### Comparison of crystals of two elements by density and elastic constant C11

The table lists density and elastic constant C11 for 10 crystals of two elements, calculated with PET-OMat-S in UPET 0.3.1.

| crystal | density (g/cm³) | C11 (GPa) |
|---|---|---|
| LaZn (CsCl type) | 6.385 | 53 |
| Mg2Pb (antifluorite) | 5.146 | 57 |
| Si3Sb4 (P31c) | 4.488 | 57 |
| PtPb (NiAs type) | 14.368 | 93 |
| YPd3 (Cu3Au type) | 9.652 | 162 |
| Mn2Pd (P-3m1) | 8.228 | 197 |
| PtSi4 (P4/nbm) | 6.640 | 197 |
| CoCu2 (CdI2 type) | 8.981 | 273 |
| Mo3Ge (Pm-3n) | 9.841 | 386 |
| CoW15 (Pm-3m) | 18.372 | 444 |

The highest density belongs to CoW15 (18.372 g/cm³), the lowest to Si3Sb4 (4.488 g/cm³). Sorting by density roughly sorts by elastic constant C11 too: the higher the density, the higher the elastic constant C11, on the whole. Compare PtPb with CoCu2: the density of PtPb is higher at 14.368 g/cm³ (against 8.981 g/cm³), but its elastic constant C11 of 93 GPa is lower than the 273 GPa of CoCu2. The crystals YPd3 and Mo3Ge have nearly the same density, 9.652 g/cm³ and 9.841 g/cm³, but clearly different elastic constants C11, 162 GPa and 386 GPa.